Below are 10 barium vacancies. For each, the defect formation energy and maximum gap near the Fermi level were calculated. The calculations used r2SCAN in GPAW.

\begin{tabular}{lrrrr}
\hline
crystal & crystal structure & defect & defect formation energy (eV) & max. gap near the Fermi level (eV) \\
\hline
BaBr2 & Pnma & Ba vacancy, cell of 23 atoms & 0.68 & 2.737 \\
BaCl2 & Pnma & Ba vacancy, cell of 23 atoms & 1.10 & 2.838 \\
BaAgAs & P6\_3/mmc & Ba vacancy, cell of 23 atoms & 4.34 & 0.342 \\
BaO & rock salt & Ba vacancy, cell of 31 atoms & 6.94 & 2.549 \\
Ba3ZrTi2O9 & Amm2 & Ba vacancy (site 1 of 2), cell of 29 atoms & 9.68 & 2.859 \\
BaTiO3 & Amm2 & Ba vacancy, cell of 29 atoms & 9.84 & 2.401 \\
Ba3MgNb2O9 & P-3m1 & Ba vacancy (site 1 of 2), cell of 29 atoms & 9.90 & 2.779 \\
Ba2ZnWO6 & Fm-3m & Ba vacancy, cell of 39 atoms & 9.92 & 3.378 \\
BaClF & P4/nmm & Ba vacancy, cell of 23 atoms & 12.57 & 6.530 \\
BaAlBO3F2 & P-62c & Ba vacancy, cell of 47 atoms & 12.71 & 7.152 \\
\hline
\end{tabular}

- The maximum gap near the Fermi level is largest for the Ba vacancy in BaAlBO3F2 and smallest for the Ba vacancy in BaAgAs. The values are 7.152 eV and 0.342 eV.
- Crystals with a larger maximum gap near the Fermi level mostly have a higher defect formation energy as well.
- The Ba vacancy in BaCl2 is an exception. Its maximum gap near the Fermi level is larger than that of the Ba vacancy in BaTiO3, 2.838 eV against 2.401 eV. Yet its defect formation energy is lower, 1.10 eV against 9.84 eV.
- The maximum gap near the Fermi level is almost equal for the Ba vacancy in BaBr2 (2.737 eV) and the Ba vacancy in Ba3MgNb2O9 (2.779 eV). The defect formation energy is not: 0.68 eV for the Ba vacancy in BaBr2, 9.90 eV for the Ba vacancy in Ba3MgNb2O9.

Each defect is neutral. Its energy assumes that atoms go to or come from the pure elements.